### Drude plasma energy and basal-plane product of resistivity and mean free path of crystals with the hcp structure

For 13 crystals with the hcp structure, the Drude plasma energy and basal-plane product of resistivity and mean free path were calculated with LDA using FLEUR, and the results are collected in the table below. Structural relaxation was done beforehand, with PBEsol.

\begin{tabular}{lrr}
\hline
crystal & Drude plasma energy (eV) & basal-plane product of resistivity and mean free path (×10⁻¹⁶ Ω m²) \\
\hline
In & 9.9 & 8.072 \\
Zn & 9.1 & 10.236 \\
Ru & 8.9 & 5.112 \\
Os & 8.6 & 6.311 \\
Cd & 8.0 & 12.376 \\
Re & 7.9 & 6.645 \\
Mg & 7.9 & 9.694 \\
Be & 5.6 & 17.607 \\
Lu & 4.4 & 13.225 \\
Hf & 4.2 & 15.048 \\
Zr & 4.2 & 14.286 \\
Sc & 4.0 & 13.347 \\
Ti & 3.9 & 12.415 \\
\hline
\end{tabular}

As the basal-plane product of resistivity and mean free path becomes larger, the Drude plasma energy mostly becomes lower, with some exceptions. Compare Be with Ti: Be has the larger basal-plane product of resistivity and mean free path (17.607 ×10⁻¹⁶ Ω m² against 12.415 ×10⁻¹⁶ Ω m²) but the higher Drude plasma energy (5.6 eV against 3.9 eV).